# Calculated minimum optical phonon frequency, maximum zone-centre phonon frequency without LO shift and mean nearest-neighbour distance for crystals that contain indium

For 15 crystals that contain indium the calculated minimum optical phonon frequency, maximum zone-centre phonon frequency without LO shift and mean nearest-neighbour distance are given below. The calculations used PET-MAD-S 1.6 and were run in UPET 0.3.1.

| crystal | min. optical phonon at Γ (cm⁻¹) | max. phonon at Γ, no LO shift (cm⁻¹) | mean nearest-neighbour distance (Å) |
|---|---|---|---|
| Cs3RbLi2In2Br12 (R3m) | -26 | 282.8 | 2.92 |
| InCuTe2 (C2/m) | 39 | 145.5 | 2.85 |
| InAg2Sb (P-6m2) | 61 | 185.5 | 2.83 |
| InCu2Au (F-43m) | 91 | 160.5 | 2.72 |
| InAuPd (half-Heusler) | 110 | 155.5 | 2.72 |
| AlGaInSb3 (Imm2) | 47 | 317.1 | 2.70 |
| Ga4InSb4As (R3m) | 30 | 251.5 | 2.62 |
| KIn2TlC2 (P-6m2) | 34 | 505.3 | 2.57 |
| InAgAsCl (P3m1) | 24 | 236.7 | 2.55 |
| In2CuPS2 (I-4m2) | 59 | 336.8 | 2.42 |
| Li2AlInS4 (I-4) | 114 | 429.3 | 2.33 |
| In4B3P7 (R3m) | 32 | 755.3 | 2.20 |
| Y2AlIn3N6 (Amm2) | -294 | 654.6 | 2.18 |
| ScInN2 (I-42d) | 139 | 596.9 | 2.12 |
| In5BN6 (P3m1) | -313 | 1214.3 | 2.01 |

Broadly, a higher maximum zone-centre phonon frequency without LO shift comes with a smaller mean nearest-neighbour distance in this table, although the pattern is not strict. For Cs3RbLi2In2Br12 and InCu2Au the order is different: Cs3RbLi2In2Br12 has the higher maximum zone-centre phonon frequency without LO shift (282.8 cm⁻¹ versus 160.5 cm⁻¹), while its mean nearest-neighbour distance (2.92 Å) is larger than that of InCu2Au (2.72 Å). Of all entries, Cs3RbLi2In2Br12 shows the largest mean nearest-neighbour distance (2.92 Å) and In5BN6 the smallest (2.01 Å). A reminder on reading the phonon table: frequencies given as negative numbers are imaginary frequencies, and they show that the structure is unstable in this form.